# Substitution energy and maximum gap near the Fermi level of point defects in crystals that contain scandium

We take 11 point defects in crystals that contain scandium and compare their substitution energy and maximum gap near the Fermi level, calculated with PBEsol using VASP.

\begin{tabular}{lrrrr}
\hline
crystal & crystal structure & defect & substitution energy (eV) & max. gap near the Fermi level (eV) \\
\hline
LuScSi2O7 & C2 & N-doped, cell of 33 atoms & 5.16 & 3.43 \\
ScAl2InN4 & I-4 & Sn-doped, −1\% biaxial strain in the (001) plane, cell of 32 atoms & 1.31 & 2.26 \\
Sc2Ga2InN5 & R3m & Sn-doped, cell of 40 atoms & 1.72 & 1.54 \\
LaSc2RuO6 & R3 & Ge-doped, cell of 40 atoms & -2.42 & 1.39 \\
Sc3Ga2InN6 & Cm & Hg-doped, cell of 48 atoms & 3.17 & 1.26 \\
Sc2InN3 & P-3m1 & O-doped, cell of 24 atoms & -2.52 & 0.98 \\
Sc5In2N7 & Immm & Sn-doped, cell of 28 atoms & 0.49 & 0.93 \\
ScGaCu2O4 & P-3m1 & Si-doped, cell of 32 atoms & -0.15 & 0.68 \\
Sc3InN4 & Cmmm & Mg-doped, cell of 32 atoms & -1.23 & 0.66 \\
YSc2InN4 & I4/mmm & C-doped, cell of 32 atoms & 3.66 & 0.26 \\
Sc2Sb2Te5Se & Cm & Sn-doped, cell of 30 atoms & 2.67 & 0.26 \\
\hline
\end{tabular}

Averaged over the 3 crystals that contain oxygen, the maximum gap near the Fermi level is 1.83 eV, against 1.02 eV for the rest. Plot substitution energy against maximum gap near the Fermi level for this set and you get a scatter without an obvious trend.